Crystals of space group I-42m: band gaps

This table covers 10 crystals of space group I-42m. Their band gaps were calculated in VASP at the PBE0 level. All crystal structures used here come from an earlier relaxation with PBEsol. No calculation is needed for the mean atomic mass, which the formula fixes.

```
crystal     mean atomic mass (u)  band gap (eV)
Cs2GaInSe4                  95.8           3.58
Hf3TiO8                     59.3           5.86
SrCaTi2O6                   31.9           4.40
Zr2HfTiO8                   44.7           5.88
KScHf2O6                    53.7           5.67
NaNbAg2Te4                 105.3           1.33
NaLaTi2O6                   35.4           4.34
SrTi2PbO6                   48.7           3.81
BaSrHf2O6                   67.8           6.22
KLaTi2O6                    37.0           4.20
```

In this set, the band gap is largest for BaSrHf2O6 (6.22 eV) and smallest for NaNbAg2Te4 (1.33 eV). For these crystals, knowing the band gap says little about the mean atomic mass. Taken as a group, the 4 crystals that contain hafnium have a mean band gap of 5.91 eV, while the others have one of 3.61 eV.

Whether every one of these crystals can actually be made is not settled by such calculations. Some of them exist only on paper.